**Computed electron affinity, band gap and ionisation energy of films that contain indium**

Below you will find 9 films that contain indium with their electron affinity, band gap and ionisation energy, all of them computed with PW91 in GPAW. The crystal structures were relaxed beforehand with a different method, PBE.

```
crystal	crystal structure	film	electron affinity (eV)	band gap (eV)	ionisation energy (eV)
GaInS3(11-20)	R3c	6.4 Å	5.03	1.12	6.2
InN(11-20)	wurtzite	3.6 Å	4.46	1.07	5.5
AlGaInAs3(010)	–	10 Å, As at the surface	4.19	0.82	5.0
GaInAsP(010)	Pmc2_1	14.3 Å	4.17	0.71	4.9
GaInSb2(11-20)	R3m	11.4 Å	4.13	0.46	4.6
InSb(110)	zinc blende	18.8 Å	4.11	0.27	4.4
Ga5InAs3P3(10-10)	P31m	12.0 Å	3.94	1.27	5.2
In2BiSb(11-20)	R3m	9.5 Å	3.76	0.46	4.2
AlIn2AsP2(11-20)	P3m1	4.2 Å	3.51	1.93	5.4
```

As a rule, a larger band gap goes with a higher ionisation energy in this table, with some exceptions. Ga5InAs3P3(10-10) and InN(11-20) go against this. The band gap of Ga5InAs3P3(10-10) is larger (1.27 eV against 1.07 eV), but its ionisation energy is lower than that of InN(11-20) (5.2 eV against 5.5 eV). The smallest band gap belongs to InSb(110), at 0.27 eV. The largest belongs to AlIn2AsP2(11-20), at 1.93 eV.